We calculated the lattice parameters a of 11 crystals of the CsCl type with PBEsol+D3(BJ), using GPAW. The results are shown in the table below. The mean atomic mass is not a result of the calculations. It follows directly from the chemical formula.

```
crystal  a (Å)  mean atomic mass (u)
PbTe      3.83                167.40
TlCl      3.70                119.91
YCu       3.37                 76.23
TaRu      3.12                141.01
AlPt      3.03                111.03
MnRh      2.97                 78.92
AlIr      2.96                109.60
AlRh      2.95                 64.95
TiCo      2.90                 53.40
RuSi      2.89                 64.58
AlNi      2.84                 42.84
```

The lattice parameter a spans a range from 2.84 Å for AlNi up to 3.83 Å for PbTe. These are the smallest and largest values in the table. Comparing any two crystals in the table, the one with the larger lattice parameter a will usually have the higher mean atomic mass too. This is a general pattern rather than a rule without exceptions. YCu does not follow this pattern. Its lattice parameter a of 3.37 Å is larger than the 3.03 Å of AlPt, yet its mean atomic mass, 76.23 u, is lower than that of AlPt (111.03 u). We can split the table into two groups. The 4 crystals that contain aluminium have an average lattice parameter a of 2.94 Å, and the other crystals average 3.25 Å.